**Crystals of 5 elements, elastic constant C33, Young's modulus and elastic constant C12**

Below are the elastic constant C33, Young's modulus and elastic constant C12 of 11 crystals of 5 elements. All values were calculated with MACE-MPA-0, using MACE 0.3.16.

| crystal | C33 (GPa) | Young's modulus (GPa) | C12 (GPa) |
|---|---|---|---|
| HfTa4NbC2N4 (P3m1) | 569.56 | 319 | 240 |
| ZrSiGeSnO8 (I-4) | 222.09 | 147 | 215 |
| HfTa2NbCo6Ge2 (P3m1) | 326.46 | 227 | 136 |
| Mg4SiGeSn2O12 (R3) | 300.68 | 258 | 120 |
| CdCu3SiSnO8 (R3m) | 130.12 | 82 | 120 |
| MgAl3GaCuO8 (R3m) | 330.06 | 206 | 114 |
| MgAl3GaCdO8 (R3m) | 326.36 | 188 | 113 |
| Mg2ZnCdAgAu (P-6m2) | 92.50 | 50 | 76 |
| Ba4TaNbAl2O12 (I4/mmm) | 191.03 | 232 | 76 |
| YSc3Ga3In2As9 (P31m) | 113.44 | 69 | 51 |
| Ca4AlGa3Si4H4 (P3m1) | 80.26 | 95 | 47 |

Highest value of Young's modulus: HfTa4NbC2N4, 319 GPa. Lowest value: Mg2ZnCdAgAu, 50 GPa. Crystals with a higher elastic constant C33 mostly have a higher Young's modulus as well. MgAl3GaCuO8 and Mg4SiGeSn2O12 run against this tendency. MgAl3GaCuO8 has the higher elastic constant C33, 330.06 GPa against 300.68 GPa, but its Young's modulus, 206 GPa, is lower than the 258 GPa of Mg4SiGeSn2O12. Mean Young's modulus: 259 GPa for the 3 crystals that contain niobium, 137 GPa for the rest.